For 12 crystals of space group P-62m the calculated density and volume per atom are given below. The calculations used PBE and were run in SIESTA. The mean atomic masses were worked out from the formulas alone.

```
crystal,density (g/cm³),mean atomic mass (u),volume per atom (Å³)
CaCdSn,5.545,90,27.073
LiYSi,3.415,41,20.088
Sc3Te3N,5.033,76,25.060
YAgGe,7.073,90,21.082
Mg10CdPb,3.358,47,23.184
Li6Si2B,1.477,12,13.565
LaRhSb,8.489,121,23.707
LaRhSn,8.467,120,23.568
NbV2N3,6.401,39,10.239
ZrRuSi,7.563,73,16.129
TiO,5.041,32,10.519
LaInPt,10.149,150,24.478
```

There is a tendency for volume per atom and mean atomic mass to go up together, with some exceptions. The tendency does not hold for Sc3Te3N and LaRhSn. Although Sc3Te3N has the larger volume per atom, 25.060 Å³ compared with 23.568 Å³, its mean atomic mass of 76 u is lower than the 120 u of LaRhSn. The volume per atom is largest for CaCdSn, with 27.073 Å³, and smallest for NbV2N3, with 10.239 Å³. The mean volume per atom is 23.918 Å³ for the 3 crystals that contain lanthanum and 18.549 Å³ for the rest. Mg10CdPb and LaRhSn have nearly the same volume per atom (23.184 Å³ and 23.568 Å³), but their mean atomic masses differ clearly, 47 u against 120 u.